### Crystals that contain oxygen: density of states near the Fermi level, formation energy and mean nearest-neighbour distance

Using r2SCAN in VASP, we calculated the density of states near the Fermi level, formation energy and mean nearest-neighbour distance of 15 crystals that contain oxygen, and the results are listed below.

| crystal | structure | DOS within 0.2 eV of the Fermi level (states/eV per atom) | formation energy (eV/atom) | mean nearest-neighbour distance (Å) |
|---|---|---|---|---|
| KLiBi2O6 | R3m | 1.063 | -1.00 | 2.137 |
| LuTi2BiO6 | P4/mmm | 0.611 | -2.65 | 2.099 |
| TiAlO3 | R3c | 0.558 | -3.16 | 1.897 |
| Ca3ZnO | Pm-3m | 0.555 | -1.34 | 2.606 |
| Ba2IrO4 | I4/mmm | 0.512 | -2.15 | 2.216 |
| SrIr2PbO6 | P-6m2 | 0.460 | -1.28 | 2.179 |
| PtGeO2 | R-3m | 0.455 | -0.72 | 2.042 |
| Sc2TiAlO6 | P4/mmm | 0.447 | -3.08 | 1.993 |
| NbPb2O4 | I4/mmm | 0.391 | -1.88 | 2.143 |
| ZnCuSi2O6 | R3 | 0.351 | -2.17 | 1.812 |
| Sr2Ti2O5 | P4/mmm | 0.335 | -3.22 | 2.128 |
| Cu2SnO4 | I-42m | 0.321 | -0.92 | 1.948 |
| SrRuO3 | cubic perovskite | 0.236 | -2.06 | 2.139 |
| Sr2NbRuO6 | P4/mmm | 0.184 | -2.70 | 2.124 |
| GaTlAg2O4 | P-3m1 | 0.180 | -0.93 | 2.091 |

For these crystals, mean nearest-neighbour distance and density of states near the Fermi level do not follow each other in any clear way. LuTi2BiO6 and GaTlAg2O4 have nearly the same mean nearest-neighbour distance (2.099 Å and 2.091 Å), but their density of states near the Fermi level differs clearly: 0.611 states/eV per atom against 0.180 states/eV per atom. At the top end of the density of states near the Fermi level range sits KLiBi2O6 with 1.063 states/eV per atom, and at the bottom end sits GaTlAg2O4 with 0.180 states/eV per atom. Splitting the table, the 4 entries that contain strontium come out at a mean density of states near the Fermi level of 0.304 states/eV per atom, compared with 0.495 states/eV per atom for the remainder.